# Calculated shear modulus, density and minimum optical phonon frequency: crystals of space group Cmmm that contain nickel

The table below collects the shear modulus, density and minimum optical phonon frequency for 10 crystals of space group Cmmm that contain nickel, computed with MEAM in LAMMPS. Keep in mind that the mean atomic mass is not an output of the calculations, because the formula fixes it.

\begin{tabular}{lrrrr}
\hline
crystal & shear modulus (GPa) & density (g/cm³) & mean atomic mass (u) & min. optical phonon at Γ (cm⁻¹) \\
\hline
FeCoNi2 & 82.7 & 8.555 & 58 & 123.38 \\
CoNi3 & 95.0 & 8.888 & 59 & 162.95 \\
MnCo2Ni5 & 82.8 & 8.699 & 58 & 148.23 \\
FeCoNi6 & 90.4 & 8.719 & 58 & 144.75 \\
Ni3Pd & 77.3 & 9.653 & 71 & 125.30 \\
MnFe2Ni5 & 70.0 & 8.368 & 58 & 99.65 \\
Fe7Co5Ni2 & 49.4 & 8.180 & 57 & 23.38 \\
MnFeNi6 & 79.9 & 8.527 & 58 & 141.12 \\
MnFe2Ni9 & 84.3 & 8.542 & 58 & 114.95 \\
Mn2FeNi9 & 76.4 & 8.515 & 58 & 110.13 \\
\hline
\end{tabular}

- Of all the crystals here, CoNi3 gives the highest shear modulus, 95.0 GPa, and Fe7Co5Ni2 the lowest shear modulus, 49.4 GPa.
- Broadly, crystals with a higher shear modulus also have a higher minimum optical phonon frequency, though not every pair follows this.
- Not every pair fits. With 84.3 GPa, MnFe2Ni9 has a higher shear modulus than MnFeNi6 (79.9 GPa), and still its minimum optical phonon frequency of 114.95 cm⁻¹ is lower than that of MnFeNi6, 141.12 cm⁻¹.